## Computed minimum direct gaps of crystals that contain tin

This table collects calculated minimum direct gaps for 7 crystals that contain tin. The calculations used PBE+D3(BJ)+SOC and were carried out in VASP 6.6.1. All structures had previously been relaxed with PBE+D3(BJ). The mean atomic mass is not a calculated result but follows directly from the formula.

\begin{tabular}{lrrr}
\hline
crystal & structure & mean atomic mass (u) & minimum direct gap (eV) \\
\hline
SnS2 & P6\_3mc & 60.9 & 1.435 \\
SnSeS & P3m1 & 76.6 & 1.170 \\
CdSnO2 & P4mm & 65.8 & 1.098 \\
SnS2 & CdI2 type & 60.9 & 1.732 \\
SnS2 & Fd-3m & 60.9 & 1.201 \\
SnS2 & I-42d & 60.9 & 1.631 \\
Sn4Se3S5 & Pm & 72.7 & 0.809 \\
\hline
\end{tabular}

As a rule, the minimum direct gap falls as the mean atomic mass rises, although individual crystals deviate. One exception is SnSeS compared with CdSnO2. Its mean atomic mass of 76.6 u exceeds the 65.8 u of CdSnO2, while its minimum direct gap of 1.170 eV is larger than the 1.098 eV of CdSnO2. At 1.732 eV, the minimum direct gap of SnS2 (CdI2 type) is the largest in the set. The minimum direct gap of Sn4Se3S5, 0.809 eV, is the smallest.